**Band gap and surface energy of films with (10-10) faces that contain antimony**

The band gap and surface energy were calculated for 6 films with (10-10) faces that contain antimony. The method is r2SCAN. The program is GPAW 26.7.0.

| crystal | crystal structure | film | band gap (eV) | surface energy (J/m²) |
|---|---|---|---|---|
| NiCuSb2(10-10) | P-3m1 | 10.5 Å | 0.0 | 0.7 |
| Ga6SbAs5(10-10) | P31m | 18.2 Å | 1.1 | 0.6 |
| HfNi2Sb(10-10) | P6_3/mmc | 10.8 Å | 0.0 | 2.2 |
| SrAg4Sb2(10-10) | R-3m | 6.8 Å | 0.0 | 0.9 |
| GaSb(10-10) | wurtzite | 7.6 Å | 0.8 | 0.5 |
| InSb(10-10) | wurtzite | 15.9 Å | 0.7 | 0.4 |

Crystals with a larger band gap mostly have a lower surface energy. One exception is Ga6SbAs5(10-10). It has a larger band gap than InSb(10-10) (1.1 eV against 0.7 eV), but a higher surface energy (0.6 J/m² against 0.4 J/m²).